Calculated maximum zone-centre phonon frequency without LO shift and lattice parameter a of crystals with the spinel structure

The table lists the maximum zone-centre phonon frequency without LO shift and lattice parameter a of 8 crystals with the spinel structure, calculated with SevenNet-0 in SevenNet.

```
crystal   max. phonon at Γ, no LO shift (cm⁻¹)  a (Å)
Sc2CdO4                                 617.79   9.09
Sc2ZnO4                                 594.82   8.83
MgNi2O4                                 525.68   8.33
Ni2CuS4                                 450.05   9.54
Cr2NiS4                                 362.49   9.68
LiMn2Te4                                323.30  11.56
La2CdS4                                 285.48  11.81
LiMn2Se4                                275.33  10.64
```

The highest maximum zone-centre phonon frequency without LO shift in the table belongs to Sc2CdO4, the lowest maximum zone-centre phonon frequency without LO shift to LiMn2Se4. In most cases, where the maximum zone-centre phonon frequency without LO shift is higher, the lattice parameter a is smaller. Sc2CdO4 and MgNi2O4 go against this tendency: Sc2CdO4 has the higher maximum zone-centre phonon frequency without LO shift of the two (617.79 cm⁻¹ against 525.68 cm⁻¹), yet its lattice parameter a, 9.09 Å, is larger than that of MgNi2O4, 8.33 Å. The mean maximum zone-centre phonon frequency without LO shift is 579.43 cm⁻¹ for the 3 crystals that contain oxygen and 339.33 cm⁻¹ for the others.